Listed below are volume per atom, density of states near the Fermi level and formation energy for 16 crystals of four elements. None of the values is measured, since all come from PBE+D3(BJ) calculations in GPAW.

```
crystal     structure  volume per atom (Å³)  DOS within 0.2 eV of the Fermi level (states/eV per atom)  formation energy (eV/atom)
ZrHfNbS6           Cm                  20.3                                                      0.335                     −1.4821
Hf2TaSe2S4      P-3m1                  21.4                                                      0.279                     −1.3595
NbWMoS6            P1                  17.4                                                      0.359                     −1.0611
TiMo2SeS5        P3m1                  17.7                                                      0.199                     −1.0442
TiMo2Se3S3       P3m1                  18.6                                                      0.163                     −0.9371
NbVSe2S2         P3m1                  18.9                                                      0.621                     −0.9226
Zr2VTe3Se3       P3m1                  24.5                                                      0.466                     −0.8800
HfSnTeSe3          Cm                  26.7                                                      0.282                     −0.7151
ZrSnTe2Se2       P2/m                  28.4                                                      0.373                     −0.6291
NbWTe2S2         P3m1                  21.3                                                      0.636                     −0.6134
TaNbTe2Se2      P-6m2                  23.2                                                      1.054                     −0.5770
VWTe2S2         P-6m2                  20.1                                                      0.385                     −0.5591
HfVSnTe6         P3m1                  27.8                                                      0.589                     −0.3691
VSbP2I2         P-6m2                  25.0                                                      0.578                     −0.1651
NbInP2I2         P2/m                  25.9                                                      0.533                     −0.1430
VBi2SbI2        P-6m2                  28.5                                                      0.833                      0.0935
```

Where the formation energy is higher, the density of states near the Fermi level is usually higher as well. One exception concerns VWTe2S2 and NbVSe2S2. Of the two, VWTe2S2 has the higher formation energy, at −0.5591 eV/atom compared with −0.9226 eV/atom. Its density of states near the Fermi level of 0.385 states/eV per atom is nevertheless lower than the 0.621 states/eV per atom found for NbVSe2S2. TiMo2Se3S3 likewise breaks the pattern relative to ZrHfNbS6. It has the higher formation energy of the two, −0.9371 eV/atom compared with −1.4821 eV/atom. Its density of states near the Fermi level is nonetheless lower, 0.163 states/eV per atom compared with 0.335 states/eV per atom. Across the table, the density of states near the Fermi level is highest for TaNbTe2Se2 and lowest for TiMo2Se3S3. The two values are 1.054 states/eV per atom and 0.163 states/eV per atom. A similar formation energy does not imply a similar density of states near the Fermi level. TiMo2Se3S3 and NbVSe2S2 have formation energies of −0.9371 eV/atom and −0.9226 eV/atom but densities of states near the Fermi level of 0.163 states/eV per atom and 0.621 states/eV per atom.